Table of electron affinity, minimum direct gap, ionisation energy and surface energy, films that contain nitrogen

The table lists 7 films that contain nitrogen with their electron affinity, minimum direct gap, ionisation energy and surface energy, calculated with PBEsol in VASP 6.6.1.

```
crystal	crystal structure	film	electron affinity (eV)	minimum direct gap (eV)	ionisation energy (eV)	surface energy (J/m²)
MgGeN2(010)	Pna2_1	13.2 Å	3.3	2.2	5.53	1.8
CdGeN2(11-20)	P3m1	6.6 Å	5.0	0.3	5.21	0.7
In3As2N(100)	Imm2	8.1 Å	4.3	0.8	5.09	0.6
In5P3N2(100)	Imm2	7.8 Å	4.4	1.0	5.24	0.7
Al3InN4(11-20)	P3m1	8.0 Å	4.0	1.4	5.39	1.8
Sc2GaN3(10-10)	P-3m1	5.4 Å	3.3	2.1	5.24	2.2
BN(11-20)	wurtzite	7.6 Å	2.8	4.1	6.67	2.6
```

Of all entries, the electron affinity is largest for CdGeN2(11-20), at 5.0 eV, and smallest for BN(11-20), at 2.8 eV. A larger electron affinity tends to go with a smaller minimum direct gap, though not in every case. In5P3N2(100) and In3As2N(100) run against this. In5P3N2(100) has the larger electron affinity (4.4 eV against 4.3 eV), but its minimum direct gap, 1.0 eV, is larger than the 0.8 eV of In3As2N(100).